Calculated distance to the site's neighbours, maximum atomic spin moment, change in volume per atom and maximum gap near the Fermi level of point defects in crystals that contain tin

The table below lists the distance to the site's neighbours, maximum atomic spin moment, change in volume per atom and maximum gap near the Fermi level of 9 point defects in crystals that contain tin, all calculated with PBEsol in the unnamed code.

| crystal | crystal structure | defect | mean distance to neighbours (Å) | max. spin moment of an atom (μB) | change in volume (%) | max. gap near the Fermi level (eV) |
|---|---|---|---|---|---|---|
| SnS2 | I4_1/amd | Fe-doped, cell of 24 atoms | 2.297 | 1.686 | -2.96 | 0.4 |
| SnC | P6_3mc | 6.25% V, +0.8% biaxial strain in the (0001) plane | 2.022 | 0.700 | -0.90 | 0.7 |
| SnSiO4 | Cmmm | 12.5% N | 2.057 | 0.621 | 1.71 | 0.6 |
| Ga4SiSnO10 | Amm2 | 3.33% N | 1.926 | 0.547 | 1.01 | 1.4 |
| SrSnO3 | Imma | 2.78% P | 2.401 | 0.441 | 2.49 | 0.5 |
| Ba2SnO4 | I4/mmm | P-doped, cell of 35 atoms | 2.394 | 0.403 | 5.00 | 1.4 |
| Cu2ZnSnS4 | Pmn2_1 | Cl-doped, cell of 32 atoms | 2.559 | 0.138 | 1.41 | 0.6 |
| MgSnO3 | R-3 | 12.5% Al | 1.949 | 0.126 | -1.77 | 2.8 |
| Ca2SnO4 | Pbam | Ga-doped, cell of 56 atoms | 2.066 | 0.096 | -0.79 | 2.9 |

On the whole, the maximum atomic spin moment is smaller where the maximum gap near the Fermi level is larger. This is a tendency, not a strict law. The tendency does not hold for SnC with 6.25% V and SrSnO3 with 2.78% P. Here the crystal with the larger maximum gap near the Fermi level, SnC with 6.25% V (0.7 eV against 0.5 eV), has the larger maximum atomic spin moment: 0.700 μB against 0.441 μB. Of all the crystals in the table, Ga-doped Ca2SnO4 has the largest maximum gap near the Fermi level, 2.9 eV, and Fe-doped SnS2 the smallest, 0.4 eV. The 6 crystals that contain oxygen have a mean maximum gap near the Fermi level of 1.6 eV, the others one of 0.6 eV.